# Table of minimum optical phonon frequency, mean nearest-neighbour distance, formation energy and maximum zone-centre phonon frequency without LO shift for crystals of space group Im-3m

The table below gives the minimum optical phonon frequency, mean nearest-neighbour distance, formation energy and maximum zone-centre phonon frequency without LO shift of 7 crystals of space group Im-3m, which I calculated with PBEsol in VASP 6.6.1.

```
crystal     min. optical phonon at Γ (cm⁻¹)  mean nearest-neighbour distance (Å)  formation energy (eV/atom)  max. phonon at Γ, no LO shift (cm⁻¹)
TiAl3Ni4                                116                               2.5051                      -0.604                                   353
Cs3RbI4                                  25                               3.8792                      -1.679                                    71
Cs4Br3Cl                                 17                               3.6439                      -1.916                                    87
Cd4Ni                                    16                               2.5878                       0.024                                   242
Cs3RbF4                                 -42                               3.0683                      -2.584                                   147
Al5Co3                                  -69                               2.5115                      -0.359                                   504
La3YAl4O12                             -144                               2.0282                      -3.420                                   763
```

Where the maximum zone-centre phonon frequency without LO shift is higher, the mean nearest-neighbour distance tends to be smaller. Al5Co3 and TiAl3Ni4 go against this: Al5Co3 has the higher maximum zone-centre phonon frequency without LO shift of the two (504 cm⁻¹ against 353 cm⁻¹), yet its mean nearest-neighbour distance is larger (2.5115 Å against 2.5051 Å). Cs3RbI4 has the largest mean nearest-neighbour distance in the table, at 3.8792 Å, and La3YAl4O12 the smallest, at 2.0282 Å.

In the phonon table, I list imaginary frequencies as negative numbers. Any negative entry means the structure is not stable in this form.